Computed band gap, ionisation energy and electron affinity for a set of films that contain caesium

Listed below are 6 films that contain caesium, each with its band gap, ionisation energy and electron affinity as calculated with r2SCAN in GPAW. Structural relaxation preceded these calculations and was done with PBE.

| crystal | crystal structure | film | band gap (eV) | ionisation energy (eV) | electron affinity (eV) |
|---|---|---|---|---|---|
| CsRbS(111) | – | 9 Å, Cs at the surface | 2.0 | 2.5 | 0.561 |
| CsInI2(10-10) | P-3m1 | 4.5 Å | 2.5 | 5.3 | 2.725 |
| CsH(110) | CsCl type | 10.9 Å | 2.6 | 3.0 | 0.388 |
| CsGaS2(001) | C2/c | 16.6 Å | 3.1 | 5.5 | 2.380 |
| CsI(110) | CsCl type | 9.9 Å | 4.0 | 5.1 | 1.169 |
| CsAlBr4(100) | Pnma | 12.6 Å | 5.1 | 7.1 | 2.050 |

As a rule, the ionisation energy tends to be higher where the band gap is larger. For CsH(110), the band gap of 2.6 eV exceeds the 2.5 eV of CsInI2(10-10), yet its ionisation energy is lower, 3.0 eV against 5.3 eV, contrary to the trend.